## A table of crystals that contain gold with their volume per atom and Fermi velocity

For 13 crystals that contain gold, the volume per atom and Fermi velocity given below were calculated with r2SCAN using VASP 6.6.1.

| crystal | structure | volume per atom (Å³) | mean Fermi velocity (×10⁵ m/s) |
|---|---|---|---|
| AuMo | CsCl type | 16.622 | 3.68 |
| Zr2Au | I4/mmm | 21.129 | 4.50 |
| AuPd2Sn | P4/mmm | 16.971 | 4.83 |
| Ag2AuBi | F-43m | 20.735 | 6.52 |
| Na2AuSn | F-43m | 21.104 | 7.64 |
| NiAuSnBi | P3m1 | 21.062 | 7.64 |
| YTlAu2 | Heusler | 21.848 | 8.90 |
| CaAu3 | I4/mmm | 19.821 | 9.68 |
| CuAu2Sn | Heusler | 17.767 | 9.74 |
| Au3Sn | I4/mmm | 19.082 | 9.74 |
| LiZnAuSn | F-43m | 17.436 | 11.35 |
| AuSn | Cmmm | 21.894 | 12.22 |
| LiAlAu2 | Heusler | 15.157 | 13.58 |

The Fermi velocity does not follow the volume per atom in any clear way here. The largest volume per atom belongs to AuSn, at 21.894 Å³. The smallest belongs to LiAlAu2, at 15.157 Å³.